The table lists the distance to the site's neighbours, change in volume per atom and substitution energy of 10 tantalum-doped crystals that contain nitrogen, calculated with SevenNet-0 in SevenNet 0.13.0.

<table>
<tr><th>crystal</th><th>crystal structure</th><th>defect</th><th>mean distance to neighbours (Å)</th><th>change in volume (%)</th><th>substitution energy (eV)</th></tr>
<tr><td>WN</td><td>P6_3/mmc</td><td>Ta-doped, cell of 32 atoms</td><td>2.239</td><td>0.172</td><td>-1.2</td></tr>
<tr><td>V2CN</td><td>P4/mmm</td><td>Ta-doped, cell of 32 atoms</td><td>2.131</td><td>2.761</td><td>-0.4</td></tr>
<tr><td>Nb2CN</td><td>P-3m1</td><td>Ta-doped, +2% biaxial strain in the (0001) plane, cell of 36 atoms</td><td>2.212</td><td>-0.035</td><td>-0.2</td></tr>
<tr><td>Nb2Cr2CN</td><td>P4mm</td><td>Ta-doped, cell of 24 atoms</td><td>2.196</td><td>-0.141</td><td>-0.2</td></tr>
<tr><td>Nb5C2N3</td><td>Cm</td><td>Ta-doped, cell of 30 atoms</td><td>2.241</td><td>-0.097</td><td>-0.2</td></tr>
<tr><td>Nb2MoN3</td><td>P-6m2</td><td>Ta-doped, cell of 24 atoms</td><td>2.225</td><td>-0.097</td><td>-0.1</td></tr>
<tr><td>Zr3CN2</td><td>P-3m1</td><td>Ta-doped, cell of 24 atoms</td><td>2.289</td><td>-1.302</td><td>0.9</td></tr>
<tr><td>Zr2TiN3</td><td>P-3m1</td><td>Ta-doped, cell of 24 atoms</td><td>2.227</td><td>-1.248</td><td>1.2</td></tr>
<tr><td>Hf2CN</td><td>C2/m</td><td>Ta-doped, cell of 32 atoms</td><td>2.268</td><td>-0.675</td><td>1.2</td></tr>
<tr><td>ZrHf3N4</td><td>Pm-3m</td><td>Ta-doped, cell of 32 atoms</td><td>2.249</td><td>-0.856</td><td>1.4</td></tr>
</table>

The highest substitution energy in the table is found for Ta-doped ZrHf3N4, with 1.4 eV. The lowest substitution energy is that of Ta-doped WN, with -1.2 eV. For most pairs of crystals in the table, the one with the higher substitution energy has the smaller change in volume per atom. Although the substitution energy of Ta-doped ZrHf3N4 (1.4 eV) is higher than that of Ta-doped Zr3CN2 (0.9 eV), the change in volume per atom of Ta-doped ZrHf3N4 (-0.856 %) is larger than that of Ta-doped Zr3CN2 (-1.302 %).